The following table gives the band gaps for 10 crystals of space group Cmmm. These values come from PBE calculations carried out in SIESTA 5.4.2. Structural relaxation had been carried out with r2SCAN before the present calculations. The mean atomic mass is not a calculated result but follows directly from the chemical formula.

```
crystal     band gap (eV)  mean atomic mass (u)
AlW                 0.000                 105.4
TaAl                0.000                 104.0
TaWMo4              0.000                 124.8
NbW2MoSi8           0.000                  65.1
Ga7InN8             0.214                  44.7
Sc7InN8             0.244                  33.8
HfGe3O8             1.773                  43.7
Ta2O5               2.062                  63.1
ZrTi2Pb3O9          2.097                  63.5
Al7InN8             3.700                  26.0
```

The 3 crystals that contain tungsten have a mean band gap of 0.000 eV, compared with 1.441 eV for the others. Where the band gap is larger, the mean atomic mass is usually lower. Compared with Sc7InN8, ZrTi2Pb3O9 has a larger band gap (2.097 eV against 0.244 eV) but a higher mean atomic mass (63.5 u against 33.8 u), contrary to the trend. The band gaps here come from PBE, which usually gives values smaller than measured ones.